Young's modulus, effective electron mass, Debye temperature and volume per atom of selected crystals that contain oxygen

For 7 crystals that contain oxygen, the Young's modulus, effective electron mass, Debye temperature and volume per atom given below were computed with the unnamed code at the HISS level.

```
crystal,Young's modulus (GPa),electron mass (mₑ),elastic Debye temperature (K),volume per atom (Å³)
Cd2SeO (P-4m2),52.3,0.14,210.9,21.061
LuScV2O8 (I-4m2),158.8,1.06,494.7,12.101
GdYSc2O6 (Pmn2_1),243.1,1.78,579.3,12.269
HfVSn2O8 (Immm),299.5,3.04,590.7,11.405
SrCaGe2O6 (Pmma),353.9,0.25,747.2,10.479
CaGeO3 (cubic perovskite),355.5,0.27,798.0,10.215
Ca2SiGeO6 (Fm-3m),391.6,0.34,894.1,9.565
```

Of all entries, Ca2SiGeO6 shows the highest Debye temperature, 894.1 K, whereas the Debye temperature of Cd2SeO, 210.9 K, is the lowest. When sorted by Young's modulus, the crystals appear in precisely the order obtained by sorting them by Debye temperature. Averaged over the 3 crystals that contain calcium, the Debye temperature is 813.1 K. The other crystals average 468.9 K.